# Results for crystals of two elements: volumes per atom

Calculations with r2SCAN+SOC in the unnamed plane-wave code give the volumes per atom listed below for 9 crystals of two elements. The column of mean atomic mass requires no calculation, as it is determined by the formula.

\begin{tabular}{lrr}
\hline
crystal & volume per atom (Å³) & mean atomic mass (u) \\
\hline
TaW2 (Fmmm) & 16.467 & 183 \\
W3N (P6\_322) & 13.206 & 141 \\
RuGe2 (I4/mcm) & 15.511 & 82 \\
WP2 (C2/m) & 14.702 & 82 \\
PbF2 (fluorite) & 17.268 & 82 \\
Mo2C (Pbcn) & 12.410 & 68 \\
Ta2O5 (C2/c) & 11.957 & 63 \\
MoC (P6\_3/mmc) & 10.417 & 54 \\
AlCo (P2\_13) & 11.760 & 43 \\
\hline
\end{tabular}

In most cases, the crystals with a higher mean atomic mass are also those with a larger volume per atom. The tendency does not hold for every pair. For W3N, the mean atomic mass is higher than for RuGe2 (141 u and 82 u), but the volume per atom is smaller (13.206 Å³ and 15.511 Å³). The largest volume per atom in the table belongs to PbF2, at 17.268 Å³, and the smallest to MoC, at 10.417 Å³.